Computed values of mean nearest-neighbour distance and density, crystals of space group P-6m2

This table holds the calculated mean nearest-neighbour distance and density of 16 crystals of space group P-6m2. The calculations were done in VASP 6.6.1 at the PBEsol level. Keep in mind that the mean atomic mass comes from the chemical formula, not from the calculations.

```json
[
  {"crystal": "HfBe7", "mean nearest-neighbour distance (Å)": 2.29, "density (g/cm³)": 4.77, "mean atomic mass (u)": 30.20},
  {"crystal": "Cu3SeS2", "mean nearest-neighbour distance (Å)": 2.24, "density (g/cm³)": 5.34, "mean atomic mass (u)": 55.62},
  {"crystal": "Sc2AgSnN4", "mean nearest-neighbour distance (Å)": 2.13, "density (g/cm³)": 5.66, "mean atomic mass (u)": 46.56},
  {"crystal": "GeC", "mean nearest-neighbour distance (Å)": 1.79, "density (g/cm³)": 5.75, "mean atomic mass (u)": 42.32},
  {"crystal": "Zr6AlSiC4", "mean nearest-neighbour distance (Å)": 2.38, "density (g/cm³)": 5.91, "mean atomic mass (u)": 54.20},
  {"crystal": "Y2AuP3", "mean nearest-neighbour distance (Å)": 2.70, "density (g/cm³)": 6.30, "mean atomic mass (u)": 77.95},
  {"crystal": "Mn2AsP", "mean nearest-neighbour distance (Å)": 2.36, "density (g/cm³)": 6.63, "mean atomic mass (u)": 53.94},
  {"crystal": "HfGaAs2F", "mean nearest-neighbour distance (Å)": 2.40, "density (g/cm³)": 6.85, "mean atomic mass (u)": 83.41},
  {"crystal": "Ag2GePbO4", "mean nearest-neighbour distance (Å)": 2.07, "density (g/cm³)": 7.43, "mean atomic mass (u)": 69.95},
  {"crystal": "TaNb3C4", "mean nearest-neighbour distance (Å)": 2.13, "density (g/cm³)": 8.15, "mean atomic mass (u)": 63.46},
  {"crystal": "Y2Cd3Pb3", "mean nearest-neighbour distance (Å)": 3.06, "density (g/cm³)": 8.59, "mean atomic mass (u)": 142.08},
  {"crystal": "Co6NiIr", "mean nearest-neighbour distance (Å)": 2.45, "density (g/cm³)": 11.51, "mean atomic mass (u)": 75.56},
  {"crystal": "CoRu7", "mean nearest-neighbour distance (Å)": 2.59, "density (g/cm³)": 12.25, "mean atomic mass (u)": 95.80},
  {"crystal": "TaW2Mo2C5", "mean nearest-neighbour distance (Å)": 2.19, "density (g/cm³)": 12.72, "mean atomic mass (u)": 80.06},
  {"crystal": "Mn3Pt2Mo3", "mean nearest-neighbour distance (Å)": 2.57, "density (g/cm³)": 12.94, "mean atomic mass (u)": 105.35},
  {"crystal": "PtRu9", "mean nearest-neighbour distance (Å)": 2.62, "density (g/cm³)": 13.59, "mean atomic mass (u)": 110.47}
]
```

Looking at the density column, the values range from 4.77 g/cm³ for HfBe7 up to 13.59 g/cm³ for PtRu9. In most cases, the crystal with the higher mean atomic mass also has the higher density. An exception: Y2AuP3 has a mean atomic mass of 77.95 u and TaNb3C4 one of 63.46 u, so the mean atomic mass of Y2AuP3 is higher. Even so, the density of Y2AuP3 (6.30 g/cm³) is lower than that of TaNb3C4 (8.15 g/cm³). Although the atoms of Y2AuP3 are heavier, it is the less dense of the two. The reason is that they take up more room: a volume per atom of 20.55 Å³ against 12.93 Å³ for TaNb3C4. Density is mean atomic mass over volume per atom, so the extra room more than makes up for the heavier atoms.